# Band gaps across crystals of space group Cm

The table lists the band gaps of 8 crystals of space group Cm, calculated with r2SCAN in VASP 6.6.1. The crystal structures come from an earlier relaxation with PBEsol. Unlike the other columns, the mean atomic mass follows from the formula rather than from the calculations.

```
crystal       band gap (eV)  mean atomic mass (u)
MgGeO3                 0.80                 28.99
Si3Ge                  0.71                 39.22
AlGaIn3As5             0.64                 81.58
FePt3B4                0.00                 85.54
Ge2Sb2Te3Se2           0.00                103.28
Sn2Sb2Te4Se            0.00                118.92
LiInMoO4               2.57                 40.24
Ti2TaNbAl8             0.00                 48.79
```

Crystals with a higher mean atomic mass mostly have a smaller band gap. Compare AlGaIn3As5 and Ti2TaNbAl8. The mean atomic mass of AlGaIn3As5 is higher, 81.58 u against 48.79 u, yet its band gap of 0.64 eV is larger than the 0.00 eV of Ti2TaNbAl8.